### Computed density of states near the Fermi level and maximum atomic spin moment of crystals that contain niobium

Here you will find calculated values of the density of states near the Fermi level and maximum atomic spin moment for 9 crystals that contain niobium. The calculations were done with PBEsol in GPAW. All crystal structures in this set come from an earlier relaxation with PBE.

```
crystal               DOS within 0.2 eV of the Fermi level (states/eV per atom)  max. spin moment of an atom (μB)
TiNbO4 (I-4m2)                                                             0.61                             0.367
HfNbFe4 (F-43m)                                                            1.17                             1.639
NbCrN2 (P-6m2)                                                             0.67                             0.540
Ti2Nb2Co5Ni (P4/mmm)                                                       1.11                             1.077
NbMn2AlS6 (R3)                                                             0.34                             3.748
NbVTe5 (Amm2)                                                              0.54                             1.793
NbCrSiC (P4/mmm)                                                           0.58                             1.671
Ba2NbFeO6 (Amm2)                                                           0.23                             3.516
TiNb3Co4 (P4/mmm)                                                          1.05                             1.270
```

Looking at the maximum atomic spin moment and the density of states near the Fermi level side by side, one tends to fall as the other rises. Compare HfNbFe4 with TiNbO4. Although HfNbFe4 has the larger maximum atomic spin moment (1.639 μB, against 0.367 μB for TiNbO4), its density of states near the Fermi level of 1.17 states/eV per atom is higher than the 0.61 states/eV per atom of TiNbO4. The maximum atomic spin moment ranges from 0.367 μB for TiNbO4 to 3.748 μB for NbMn2AlS6. Not every crystal here is known to be makeable. Calculations like these cannot settle that, and some of the crystals exist only on paper.